Summary of effective electron mass and band gap in crystals that contain phosphorus

BLYP calculations in SIESTA 5.4.2 give the effective electron mass and band gap shown below for 7 crystals that contain phosphorus. Relaxation of the structures was done earlier with r2SCAN. The mean atomic mass is not a calculated result but follows from the formula.

| crystal | electron mass (mₑ) | band gap (eV) | mean atomic mass (u) |
|---|---|---|---|
| B2SbP (R3m) | 0.32 | 0.61 | 44 |
| Na2Mg2SbP (Cm) | 0.13 | 0.54 | 41 |
| AlGaAsP (Pmm2) | 0.35 | 1.69 | 51 |
| BaCd2AsP (P4mm) | 0.21 | 0.41 | 94 |
| SrCaCd4P4 (C2/m) | 0.10 | 0.91 | 70 |
| Na4Mg4SbP3 (Cm) | 0.13 | 0.37 | 34 |
| Na4Mg4Sb3P (Cm) | 0.12 | 0.63 | 49 |

Sorting by the band gap gives no clear trend in the effective electron mass. Averaged over the 3 crystals that contain sodium, the effective electron mass is 0.13 mₑ. For the rest it is 0.24 mₑ.